### Crystals of space group P4_132: lattice parameter a and density

This report covers 6 crystals of space group P4_132. Their lattice parameter a and density were obtained from r2SCAN calculations carried out with VASP. The mean atomic mass in the table is not a result of the calculations but follows directly from the formula.

| crystal | a (Å) | mean atomic mass (u) | density (g/cm³) |
|---|---|---|---|
| LaSi2 | 6.44 | 65 | 4.861 |
| BaSi2 | 6.74 | 64 | 4.205 |
| SrSi2 | 6.54 | 48 | 3.408 |
| V3Al2N | 6.59 | 37 | 5.118 |
| CaSi2 | 6.36 | 32 | 2.486 |
| NaSi2 | 6.37 | 26 | 2.039 |

- Sorted from the largest lattice parameter a to the smallest lattice parameter a, the list starts with BaSi2 at 6.74 Å and ends with CaSi2 at 6.36 Å.
- Crystals with a higher density tend to have a larger lattice parameter a as well, though this is not a strict rule.
- The tendency does not hold for LaSi2 and BaSi2. The density of LaSi2 is higher, 4.861 g/cm³ compared with 4.205 g/cm³, but its lattice parameter a, 6.44 Å, is smaller than that of BaSi2, 6.74 Å.
- In CaSi2 6.36 Å, SrSi2 6.54 Å, BaSi2 6.74 Å a single element steps down its group while the rest stays the same. The lattice parameter a rises steadily along this series.